## Maximum zone-centre phonon frequency without LO shift, Young's modulus, elastic constant C44 and elastic constant C33 of crystals that contain lithium

The table lists maximum zone-centre phonon frequency without LO shift, Young's modulus, elastic constant C44 and elastic constant C33 for 14 crystals that contain lithium. All values were calculated with PBEsol in VASP 6.6.1.

```
crystal,structure,"max. phonon at Γ, no LO shift (cm⁻¹)",Young's modulus (GPa),C44 (GPa),C33 (GPa)
Li3Al2,R-3m,397.4,83.32,29,91.2
Li2LuInO4,I-4m2,529.9,131.11,73,77.2
Li2HgSiTe4,I-42m,374.8,26.08,8,35.2
Li2Zn,P6/mmm,390.7,49.41,11,103.8
Li3BiO4,I-42m,598.7,64.33,44,74.1
LiWO3,R-3c,836.0,229.01,114,258.2
LiInSe2,P3m1,399.8,30.69,8,41.5
LiAgGeN2,P-4m2,721.4,147.14,38,155.0
LiAuI2,R3m,288.4,16.60,5,28.5
LiInS2,P3m1,420.5,38.03,10,49.6
Li3N,P6_3/mmc,617.3,118.09,44,183.3
LiHgC12,P6/mmm,1411.5,168.54,1,14.8
Li2Mg2CO,R3m,615.5,125.31,68,121.4
KLiS,P4/nmm,410.4,47.53,16,46.0
```

114 GPa for LiWO3 is the highest elastic constant C44 listed. The lowest is 1 GPa, for LiHgC12. Crystals with a higher elastic constant C33 mostly have a higher elastic constant C44 as well. The tendency does not always hold. For LiAgGeN2, the elastic constant C33 is higher than for Li2LuInO4 (155.0 GPa against 77.2 GPa), and still its elastic constant C44 is lower (38 GPa against 73 GPa). Mean elastic constant C44: 75 GPa for the 4 crystals that contain oxygen, 17 GPa for the others.